Below are band gap and ionisation energy for 18 films with (11-20) faces. All values come from rSCAN calculations run in VASP 6.6.1. The crystal structures had been relaxed with PBEsol before these calculations.

```
crystal            crystal structure    film  band gap (eV)  ionisation energy (eV)
Sc3C2F(11-20)                  P-3m1   5.0 Å          0.440                     3.6
CsLuS2(11-20)               P6_3/mmc   9.9 Å          2.521                     4.2
BiSb(11-20)                      R3m  11.1 Å          0.183                     4.5
Sn2PbTe2Se(11-20)               P3m1   8.8 Å          0.792                     4.7
GaAlN2(11-20)                   R-3m   7.3 Å          0.179                     4.8
Ge2SnTe2Se(11-20)               P3m1   8.4 Å          0.763                     4.8
Ge2SnSe3(11-20)                 P3m1   8.0 Å          0.882                     4.9
AlGaSbAs(11-20)                  R3m   8.4 Å          1.057                     5.2
B2SbAs(11-20)                    R3m   7.1 Å          0.524                     5.2
TlBiS2(11-20)                   R-3m   4.1 Å          2.151                     5.2
Al2PN(11-20)                    P3m1   8.6 Å          1.495                     5.3
In2CS(11-20)                    P3m1   3.8 Å          1.307                     5.3
Ga3In2P5(11-20)                  R3m   4.0 Å          2.053                     5.8
Al2AsP(11-20)                    R3m  11.8 Å          1.380                     5.8
HgS(11-20)                  wurtzite   4.2 Å          1.765                     5.9
ZnHgSeS(11-20)                  P3m1  10.1 Å          1.386                     5.9
Mg4TeS3(11-20)                  P3m1   8.3 Å          3.036                     6.0
LiAlO2(11-20)                   R-3m   8.4 Å          4.126                     6.2
```

A higher ionisation energy tends to come with a larger band gap. The trend does not always hold. AlGaSbAs(11-20) has a higher ionisation energy than CsLuS2(11-20) (5.2 eV against 4.2 eV), yet its band gap is smaller: 1.057 eV compared with 2.521 eV. Al2AsP(11-20) and TlBiS2(11-20) also run against the trend. The ionisation energy of Al2AsP(11-20) is higher (5.8 eV against 5.2 eV), but the band gap of Al2AsP(11-20), 1.380 eV, is smaller than the 2.151 eV found for TlBiS2(11-20). Similar ionisation energy does not mean similar band gap: ZnHgSeS(11-20) and Mg4TeS3(11-20) have ionisation energies of 5.9 eV and 6.0 eV, yet band gaps of 1.386 eV and 3.036 eV.